Calculated values of the surface energy and mean nearest-neighbour distance follow for 7 films with (11-20) faces. The method is PET-OMAD-S, and the program is UPET.

| crystal | crystal structure | film | surface energy (J/m²) | mean nearest-neighbour distance (Å) |
|---|---|---|---|---|
| CdPbTe2(11-20) | R-3m | 4.4 Å | 0.2 | 2.84 |
| In2SiS(11-20) | R3m | 4.3 Å | 0.4 | 2.53 |
| CuAg(11-20) | R-3m | 5.5 Å | 1.4 | 2.53 |
| CoPdO2(11-20) | R-3m | 8.4 Å | 1.7 | 1.87 |
| In5As3N2(11-20) | R3m | 5.9 Å | 0.5 | 2.32 |
| AlInP2(11-20) | R3m | 4.1 Å | 0.7 | 2.35 |
| CdSe(11-20) | wurtzite | 6.4 Å | 0.3 | 2.58 |

In most cases, a crystal whose mean nearest-neighbour distance is larger has a lower surface energy. CuAg(11-20) and In5As3N2(11-20) run against this tendency. CuAg(11-20) has the larger mean nearest-neighbour distance, 2.53 Å against 2.32 Å, but its surface energy, 1.4 J/m², is higher than the 0.5 J/m² of In5As3N2(11-20). The largest mean nearest-neighbour distance belongs to CdPbTe2(11-20) (2.84 Å), the smallest mean nearest-neighbour distance to CoPdO2(11-20) (1.87 Å).